# Data set: selenium vacancies and their outward shift of the neighbours, gap between filled and empty levels, defect formation energy and maximum shift of a host atom

The outward shift of the neighbours, gap between filled and empty levels, defect formation energy and maximum shift of a host atom of 13 selenium vacancies are given below. These values come from calculations with rev-vdW-DF2 in VASP.

```
crystal      crystal structure                                                                  defect  mean outward shift of neighbours (Å)  gap between filled and empty levels (eV)  defect formation energy (eV)  max. shift of a host atom (Å)
Bi3TeSe2                  P3m1                              Se vacancy (site 3 of 4), cell of 35 atoms                                 -0.12                                     0.132                           2.1                            0.2
W2Te3Se                   P3m1                                            Se vacancy, cell of 23 atoms                                 -0.10                                     0.408                           3.6                            0.1
GeSb2Te2Se2                R3m                    Se vacancy (next to 3 Ge and 3 Sb), cell of 27 atoms                                 -0.09                                     0.065                           1.9                            0.2
WMo3Se4S4                   Pm                              Se vacancy (site 4 of 4), cell of 23 atoms                                 -0.06                                     0.513                           2.7                            0.1
W2Mo2TeSe7                  Pm                              Se vacancy (site 6 of 7), cell of 23 atoms                                 -0.06                                     0.539                           3.0                            0.1
WMoSe4                   P-6m2                             Se vacancy (next to 3 Mo), cell of 23 atoms                                 -0.05                                     0.239                           3.0                            0.1
WMo3Te6Se2                Pmm2                                            Se vacancy, cell of 23 atoms                                 -0.03                                     0.000                           3.3                            0.1
MoSe2                 P6_3/mmc  Se vacancy, +3.6% biaxial strain in the (0001) plane, cell of 23 atoms                                 -0.03                                     0.035                           2.4                            0.0
Mo2TeSeS2                 P3m1                                            Se vacancy, cell of 23 atoms                                 -0.03                                     0.000                           3.0                            0.0
Mo2Te3Se                  P3m1                                            Se vacancy, cell of 23 atoms                                 -0.03                                     0.000                           3.4                            0.0
MoTeSe                   P-3m1  Se vacancy, +1.2% biaxial strain in the (0001) plane, cell of 23 atoms                                 -0.03                                     0.000                           3.4                            0.0
W3MoTeSe7                 P3m1                              Se vacancy (site 6 of 7), cell of 35 atoms                                 -0.01                                     0.105                           3.1                            0.1
TiSnSe2S2                 P3m1                             Se vacancy (next to 3 Ti), cell of 23 atoms                                  0.24                                     0.000                           2.1                            0.3
```

Of the crystals in the table, 6 contain tungsten. Their average gap between filled and empty levels is 0.301 eV. For the remaining crystals the average is 0.033 eV. Next we compare the gap between filled and empty levels with the outward shift of the neighbours. Crystals with a larger gap between filled and empty levels mostly have a smaller outward shift of the neighbours. The Se vacancy in W2Mo2TeSe7 and the Se vacancy in Bi3TeSe2 run against this tendency. Although the Se vacancy in W2Mo2TeSe7 has the larger gap between filled and empty levels (0.539 eV, compared with 0.132 eV for the Se vacancy in Bi3TeSe2), its outward shift of the neighbours of -0.06 Å is larger than the -0.12 Å of the Se vacancy in Bi3TeSe2.